**Computed substitution energy and distance to the site's neighbours of point defects in crystals that contain silver**

All 19 point defects in crystals that contain silver in the table were calculated in SevenNet 0.13.0 with SevenNet-0, and the substitution energy and distance to the site's neighbours given are the resulting values.

```
crystal       crystal structure                                                                defect  substitution energy (eV)  mean distance to neighbours (Å)
InAgAu3                    P3m1                                            Sn-doped, cell of 30 atoms                       0.1                           3.1110
CrAgSe2                     R3m                                            Rb-doped, cell of 28 atoms                      -1.3                           3.1067
Ag                          fcc                                            Li-doped, cell of 27 atoms                      -0.6                           2.9189
Al2Cu2Ag                    R3m                                            Hg-doped, cell of 35 atoms                       0.6                           2.9141
LiMg3Ag4                  Im-3m                                            Mn-doped, cell of 32 atoms                       1.0                           2.8292
ScZrAgSe4                  Imma                                            Lu-doped, cell of 28 atoms                      -0.3                           2.8118
LiAgCl2                    C2/m                                            Na-doped, cell of 32 atoms                      -0.1                           2.7900
Cu5AgSn2                   Amm2                                            Co-doped, cell of 32 atoms                       0.4                           2.7582
ZnAg2I4                  Pmn2_1                                            Li-doped, cell of 28 atoms                      -0.7                           2.7506
Al6CuAg                  P4/mmm                                            Fe-doped, cell of 32 atoms                      -0.7                           2.7194
Ag2O                      Pn-3m                                            Cl-doped, cell of 24 atoms                       0.8                           2.5350
CdAg2SnSe2S2               Fmm2                                             O-doped, cell of 32 atoms                      -0.6                           2.3156
InAgSe2O8                  C2/m                                             S-doped, cell of 48 atoms                       1.3                           2.0959
AlAgO2                     R-3m                                            Zn-doped, cell of 28 atoms                       4.9                           2.0891
Ag2PdO2                    Immm                                            Li-doped, cell of 35 atoms                      -2.1                           2.0763
Cu3Ag3N2                  P-4m2                                            Mg-doped, cell of 32 atoms                      -1.7                           2.0551
YAgO2                  P6_3/mmc  Hg-doped, +1.2% biaxial strain in the (0001) plane, cell of 32 atoms                       0.0                           2.0523
Al2CuAgO4                 P-6m2                                             H-doped, cell of 32 atoms                       4.0                           1.9889
Al3CoAg2                   P3m1                                             B-doped, cell of 24 atoms                       1.2                           1.9060
```

Sn-doped InAgAu3 has the largest distance to the site's neighbours in the table, at 3.1110 Å, while B-doped Al3CoAg2 has the smallest distance to the site's neighbours, at 1.9060 Å. We see no consistent pattern between the distance to the site's neighbours and the substitution energy among these entries. Averaged over the 6 entries that contain oxygen, the distance to the site's neighbours comes to 2.1396 Å, against 2.6913 Å for the remaining crystals.

The defects carry no charge, and atoms are exchanged with the pure elements when computing their energies.